Listed in this table are 6 crystals of two elements, together with their density, degree of spin polarisation near the Fermi level and maximum atomic spin moment. All values were calculated with PBEsol using VASP.

| crystal | density (g/cm³) | degree of spin polarisation (%) | max. spin moment of an atom (μB) |
|---|---|---|---|
| FeAu3 (Cu3Au type) | 16.80 | 81.7 | 3.0 |
| CoNi3 (P6_3/mmc) | 9.38 | 78.7 | 1.7 |
| Co2Ni (CdI2 type) | 9.44 | 66.7 | 1.6 |
| CoCu5 (R-3m) | 7.78 | 65.6 | 1.4 |
| ScNi3 (Cu3Au type) | 7.53 | 42.7 | 0.2 |
| GdC (rock salt) | 8.59 | 25.3 | 6.8 |

In general, a higher degree of spin polarisation near the Fermi level is accompanied by a higher density, though the relation is not strict. The tendency does not hold for CoNi3 and Co2Ni. With a degree of spin polarisation near the Fermi level of 78.7 %, CoNi3 lies above Co2Ni at 66.7 %, yet the density of CoNi3 is lower, with 9.38 g/cm³ against 9.44 g/cm³. The values of density lie between 7.53 g/cm³, found for ScNi3, and 16.80 g/cm³, found for FeAu3.